Below are the density, lattice parameter c and volume per atom for 7 crystals of the NiAs type that contain nitrogen. All values were calculated with PBE using the unnamed plane-wave code.

```json
[
  {"crystal": "WN", "density (g/cm³)": 16.1, "c (Å)": 5.811, "volume per atom (Å³)": 10.20},
  {"crystal": "TaN", "density (g/cm³)": 15.1, "c (Å)": 5.631, "volume per atom (Å³)": 10.74},
  {"crystal": "HfN", "density (g/cm³)": 13.6, "c (Å)": 5.452, "volume per atom (Å³)": 11.78},
  {"crystal": "InN", "density (g/cm³)": 8.0, "c (Å)": 5.706, "volume per atom (Å³)": 13.43},
  {"crystal": "ZrN", "density (g/cm³)": 7.2, "c (Å)": 5.493, "volume per atom (Å³)": 12.12},
  {"crystal": "GaN", "density (g/cm³)": 7.0, "c (Å)": 5.096, "volume per atom (Å³)": 9.96},
  {"crystal": "AlN", "density (g/cm³)": 3.9, "c (Å)": 4.883, "volume per atom (Å³)": 8.62}
]
```

In most cases, a crystal with a larger lattice parameter c also has a higher density. Compare InN with TaN. The lattice parameter c of InN is larger (5.706 Å against 5.631 Å), while its density is lower (8.0 g/cm³ against 15.1 g/cm³).

For AlN 3.9 g/cm³, GaN 7.0 g/cm³, InN 8.0 g/cm³, where a single element moves down its group, the density rises every time. At the top of the range of density is WN with 16.1 g/cm³. At the bottom is AlN with 3.9 g/cm³.